# Transverse speed of sound and shear modulus of crystals of space group I4/mmm that contain oxygen

This table lists the transverse speed of sound and shear modulus of 14 crystals of space group I4/mmm that contain oxygen, calculated with PBEsol in VASP.

```
crystal	transverse speed of sound (km/s)	shear modulus (GPa)
Cs2Rb2Br2O	1.3	5.8
K2Na2Br2O	1.9	9.7
KCuO	2.1	14.7
Ca4Bi2O	2.4	31.4
Ba3In2Cl2O5	2.4	33.0
Zr2N2O	3.0	38.6
Ca4As2O	3.5	43.8
Sr2Ti2P2OF2	3.4	48.4
Ba2ZrO4	3.1	60.0
La2ZnO4	2.9	61.4
Ba2HfO4	2.9	63.3
Mg6HgO7	3.8	75.6
BaLi2Ta2O7	3.4	81.7
Sr2SiO4	4.0	84.8
```

The shear modulus and the transverse speed of sound broadly increase together: where the shear modulus is higher, the transverse speed of sound is usually higher. Ba2HfO4 and Ca4As2O run against the tendency: with a shear modulus of 63.3 GPa against 43.8 GPa, Ba2HfO4 has the higher shear modulus, whereas its transverse speed of sound, 2.9 km/s against 3.5 km/s, is lower. Within the table, the shear modulus is highest for Sr2SiO4, at 84.8 GPa, and lowest for Cs2Rb2Br2O, at 5.8 GPa.

Calculations of this kind do not show whether all of these crystals can be made. Some of them exist only on paper.